## Work function and density of states near the Fermi level for a set of films with (001) faces

Set out below are the work function and density of states near the Fermi level of 17 films with (001) faces. Every value was calculated with SIESTA, using RPBE. The geometries used here are those obtained from an earlier relaxation with PBE.

```
crystal,crystal structure,film,work function (eV),DOS within 0.2 eV of the Fermi level (states/eV per atom)
WMo6(001),C2/m,5.2 Å,3.08,1.2
Fe(001),bcc,11.3 Å,3.20,1.0
Al2Co(001),P2/m,6.3 Å,4.14,0.6
MnSi(001),P2_13,4.5 Å,4.12,0.6
NiSi(001),Pnma,8.5 Å,4.28,0.5
LaMnSi2(001),Cmcm,6.0 Å,3.13,0.5
HfAl2Pd3(001),–,"7 Å, Hf at the surface",3.08,0.5
HfN(001),rock salt,4.5 Å,1.92,0.4
NiO(001),rock salt,8.4 Å,4.03,0.4
Al2Pd3Pt(001),–,"7 Å, Pt at the surface",4.55,0.4
SrAg2Hg(001),Cmcm,15.1 Å,3.02,0.4
Ta2NbC3(001),Immm,14.3 Å,3.70,0.4
Al3Ag2(001),C2/m,15.0 Å,4.03,0.4
HfTi2N3(001),Immm,9.3 Å,2.89,0.4
AlPd(001),–,"7 Å, Al at the surface",4.17,0.3
PdSe2(001),Pa-3,6.3 Å,4.95,0.3
HfC(001),rock salt,9.3 Å,3.56,0.1
```

No evident connection between the work function and the density of states near the Fermi level emerges from these values. With work functions of 3.08 eV and 3.13 eV, WMo6(001) and LaMnSi2(001) are hardly distinguishable in this respect, yet the density of states near the Fermi level is 1.2 states/eV per atom for the one and 0.5 states/eV per atom for the other. Those crystals that contain hafnium, 4 in number, average 2.86 eV in work function, whereas the rest average 3.88 eV.